## Young's modulus and elastic constant C33 in a set of crystals of space group P4/mmm

Here are 11 crystals of space group P4/mmm. The columns show Young's modulus and elastic constant C33. These are calculated values. The method is PET-OMAD-S, and the program is UPET.

```
crystal     Young's modulus (GPa)  C33 (GPa)
ZrHfC2                     362.59      500.3
TaCo2Ru                    339.73      376.9
Ti2TaNbRu4                 198.64      309.9
TaNb2Ru3                   168.01      312.4
W2SiC                      163.79      497.7
Al3Co                      106.53      163.9
Zn2AsH                      79.81      179.9
Zr4AgAu                     77.93      121.9
HgSnTeSe                    53.61      133.8
BiSe3                       50.07      151.9
CsAg4Se3                    27.06       40.2
```

The top value of the elastic constant C33 belongs to ZrHfC2: 500.3 GPa. The bottom value belongs to CsAg4Se3: 40.2 GPa. There is a trend here. Where the Young's modulus is higher, the elastic constant C33 is mostly higher as well. An exception is Ti2TaNbRu4 compared with W2SiC. Its Young's modulus is higher: 198.64 GPa versus 163.79 GPa. Its elastic constant C33 is lower: 309.9 GPa versus 497.7 GPa. The same kind of exception appears with Zr4AgAu and BiSe3. Zr4AgAu has the higher Young's modulus of the two. It has 77.93 GPa, and BiSe3 has 50.07 GPa. The elastic constant C33 of Zr4AgAu is nonetheless lower. Zr4AgAu has 121.9 GPa, and BiSe3 has 151.9 GPa.